For 16 indium-doped crystals the calculated substitution energy, distance to the site's neighbours and change in volume per atom are given below. The calculations used MACE-MPA-0 and were run in MACE 0.3.16.

| crystal | crystal structure | defect | substitution energy (eV) | mean distance to neighbours (Å) | change in volume (%) |
|---|---|---|---|---|---|
| Si5GeN8 | Pm | In-doped, cell of 28 atoms | 5.55 | 2.0446 | 4.613 |
| Y3SiBrN4 | P-43m | In-doped, cell of 36 atoms | 4.05 | 2.5501 | -0.242 |
| Ba2ZrNbO6 | P4/mmm | In-doped, cell of 40 atoms | 3.38 | 3.0567 | -0.344 |
| SiPbC2 | P-4m2 | In-doped, cell of 32 atoms | 2.73 | 2.2415 | 2.317 |
| Zr3TiSi4 | Pm | In-doped, cell of 32 atoms | 2.12 | 2.7997 | 1.879 |
| Ta6SiGe | Pm-3 | In-doped, cell of 32 atoms | 2.02 | 2.9564 | 1.518 |
| Si7Ge5 | Cm | In-doped, cell of 24 atoms | 1.01 | 2.5429 | 2.465 |
| SiGeSnN4 | Pm | In-doped, cell of 28 atoms | 0.95 | 2.1086 | -3.095 |
| CaLi4CdGe2 | R-3m | In-doped, cell of 32 atoms | 0.72 | 3.0290 | -1.240 |
| Al6CuPt | P4/mmm | In-doped, cell of 32 atoms | 0.67 | 2.9523 | 1.754 |
| HfSn3S8 | R-3m | In-doped, cell of 24 atoms | 0.46 | 2.6614 | 0.423 |
| MgZnCd2TeS3 | Pm | In-doped, cell of 32 atoms | 0.39 | 2.6029 | -0.098 |
| Y3TlC | Pm-3m | In-doped, cell of 40 atoms | -0.26 | 3.4640 | -0.050 |
| HgTe | P3_121 | In-doped, cell of 24 atoms | -0.48 | 2.8511 | -0.479 |
| HgPd | P4/mmm | In-doped, cell of 32 atoms | -0.76 | 2.9349 | -0.007 |
| CdPtF6 | R-3 | In-doped, cell of 32 atoms | -3.92 | 2.0994 | 4.478 |

The substitution energy is highest for In-doped Si5GeN8, with 5.55 eV, and lowest for In-doped CdPtF6, with -3.92 eV. Sorting by substitution energy does not bring the distances to the site's neighbours into any recognisable order. Taking the 3 crystals that contain nitrogen separately, their mean substitution energy comes to 3.52 eV, while the others average 0.62 eV. The defect energies are for neutral defects, with atoms exchanged with the pure elements.